Gathered in the table are 11 crystals of two elements, together with their volume per atom and density as calculated with SevenNet using SevenNet-l3i5. The mean atomic mass given in the table is not a calculated result but follows directly from the chemical formula.

| crystal | structure | volume per atom (Å³) | density (g/cm³) | mean atomic mass (u) |
|---|---|---|---|---|
| GeO2 | fluorite | 9.548 | 6.1 | 34.88 |
| VNi2 | Immm | 11.415 | 8.2 | 56.11 |
| Li2O | Pn-3m | 12.420 | 1.3 | 9.96 |
| Ru3Mo | P6_3/mmc | 14.371 | 11.5 | 99.79 |
| Al3Cu | I4/mmm | 15.095 | 4.0 | 36.12 |
| Si4C | Cm | 15.785 | 2.6 | 24.87 |
| TaSi | I-4m2 | 16.927 | 10.3 | 104.52 |
| AlAu2 | P6_3/mmc | 17.088 | 13.6 | 140.31 |
| ZnAu | NiAs type | 19.321 | 11.3 | 131.18 |
| Hf2Ga | I4/mcm | 19.873 | 11.9 | 142.23 |
| Ag3Pb | Fm-3m | 20.875 | 10.6 | 132.70 |

At one end of the range of volumes per atom stands Ag3Pb with 20.875 Å³, at the other GeO2 with 9.548 Å³. Taken together, the entries show the mean atomic mass growing with the volume per atom in most cases, so that a larger volume per atom mostly goes with a higher mean atomic mass. A counterexample is provided by Si4C, whose volume per atom is larger than that of VNi2 (15.785 Å³ against 11.415 Å³) while its mean atomic mass is lower (24.87 u against 56.11 u).